### Minimum optical phonon frequency, Fermi velocity and mean nearest-neighbour distance calculated for crystals of the Cu3Au type

We calculated the minimum optical phonon frequency, Fermi velocity and mean nearest-neighbour distance of 13 crystals of the Cu3Au type with PBEsol in VASP. The table gives the values.

| crystal | min. optical phonon at Γ (cm⁻¹) | mean Fermi velocity (×10⁵ m/s) | mean nearest-neighbour distance (Å) |
|---|---|---|---|
| MgPb3 | 40.5 | 7.595 | 3.4059 |
| LiHg3 | 40.1 | 11.750 | 3.0827 |
| Al3Co | 149.5 | 5.515 | 2.6604 |
| FeCu3 | 160.2 | 1.321 | 2.5334 |
| Ir3W | 112.2 | 4.717 | 2.7288 |
| HfCo3 | 129.4 | 2.409 | 2.5916 |
| Ni3Au | 141.5 | 2.185 | 2.5733 |
| Ir3Mo | 117.9 | 4.679 | 2.7220 |
| LaGa3 | 52.5 | 5.887 | 3.1077 |
| TaPd3 | 111.9 | 2.114 | 2.7691 |
| Nb3Ag | 143.1 | 3.849 | 2.8988 |
| Ta3Ni | 109.2 | 3.559 | 2.8290 |
| Ni3P | 139.7 | 2.259 | 2.4397 |

Crystals with a larger mean nearest-neighbour distance mostly had a higher Fermi velocity as well. Ta3Ni did not follow this tendency. Its mean nearest-neighbour distance was larger than that of Al3Co (2.8290 Å against 2.6604 Å), yet its Fermi velocity was lower, at 3.559 ×10⁵ m/s against 5.515 ×10⁵ m/s. With a mean nearest-neighbour distance of 3.0827 Å for LiHg3 and 3.1077 Å for LaGa3, the two crystals were close in mean nearest-neighbour distance, yet their Fermi velocity came out clearly apart, at 11.750 ×10⁵ m/s and 5.887 ×10⁵ m/s.